**Table of lattice parameter a and density for crystals of space group Pm-3**

Below are 13 crystals of space group Pm-3 with their lattice parameter a and density. The values come from PET-MAD-S 1.6 calculations run in UPET. The mean atomic mass is taken from the formula of each crystal. It is not a result of the calculations.

```
crystal,a (Å),density (g/cm³),mean atomic mass (u)
W7Mo,5.05,17.778,172.9
AlGaW6,4.97,16.204,150.0
PtIrMo6,4.98,12.974,120.4
Nb6InPb,5.34,9.588,109.9
RhIrMo6,4.96,11.845,108.9
AlIrMo6,4.96,10.845,99.4
Nb6AlBi,5.28,8.927,99.2
GaMo6As,4.94,9.893,90.0
Nb6AlSb,5.25,8.090,88.3
MgNb6In,5.31,7.708,87.1
Zr6ZnNi,5.45,6.902,83.9
Nb6AlAs,5.17,7.934,82.4
Nb6AlGa,5.19,7.787,81.8
```

In most pairs of crystals, the one with the larger lattice parameter a has the lower density. W7Mo and GaMo6As go against this. Although W7Mo has the larger lattice parameter a of the two (5.05 Å and 4.94 Å), its density of 17.778 g/cm³ is higher than the 9.893 g/cm³ of GaMo6As. Of the crystals listed, 5 contain molybdenum. Their mean lattice parameter a is 4.98 Å, while the remaining crystals average 5.25 Å.